The table lists the Poisson's ratio, density, mean nearest-neighbour distance and Young's modulus of 16 crystals that contain germanium, calculated with MACE-MPA-0 in MACE.

| crystal | Poisson's ratio | density (g/cm³) | mean nearest-neighbour distance (Å) | Young's modulus (GPa) |
|---|---|---|---|---|
| Ni2Ru5Si2Ge2 (P3m1) | 0.43 | 9.1 | 2.464 | 95.9 |
| MnCoRhGe (F-43m) | 0.38 | 9.2 | 2.572 | 146.7 |
| Pd4SiGe (C2/m) | 0.38 | 9.6 | 2.519 | 104.6 |
| Ge3Pb (Cm) | 0.35 | 6.4 | 2.557 | 43.9 |
| CdCuGeO4 (Pmc2_1) | 0.34 | 6.4 | 2.007 | 100.8 |
| Ni3Si2Ge (Pmm2) | 0.33 | 7.0 | 2.360 | 168.5 |
| Ir8Si7Ge (R3) | 0.33 | 14.0 | 2.479 | 279.9 |
| ZrHfNbGeO8 (P222) | 0.33 | 7.2 | 1.941 | 227.1 |
| ZrHfSiGeO8 (I-4) | 0.32 | 6.6 | 1.802 | 238.8 |
| ZrHfSiGeO8 (P2) | 0.32 | 6.6 | 1.802 | 239.4 |
| Ta6SiGe (Pm-3) | 0.31 | 15.0 | 2.602 | 269.3 |
| Ti3GeO8 (C2/m) | 0.27 | 4.6 | 1.936 | 271.2 |
| SiGeS4 (P2_1) | 0.26 | 2.5 | 2.166 | 35.6 |
| HfSi2Ge4SnO16 (C2/m) | 0.25 | 6.3 | 1.882 | 317.6 |
| MoSiGe (Pmn2_1) | 0.24 | 7.2 | 2.561 | 295.8 |
| WSiGe (C2/m) | 0.22 | 11.0 | 2.627 | 396.2 |

Ni2Ru5Si2Ge2 has the highest Poisson's ratio in the table (0.43), and WSiGe has the lowest (0.22). Crystals with a higher Young's modulus mostly have a lower Poisson's ratio. Ni3Si2Ge runs against this: its Young's modulus is higher than that of SiGeS4 (168.5 GPa against 35.6 GPa), but its Poisson's ratio is higher (0.33 against 0.26).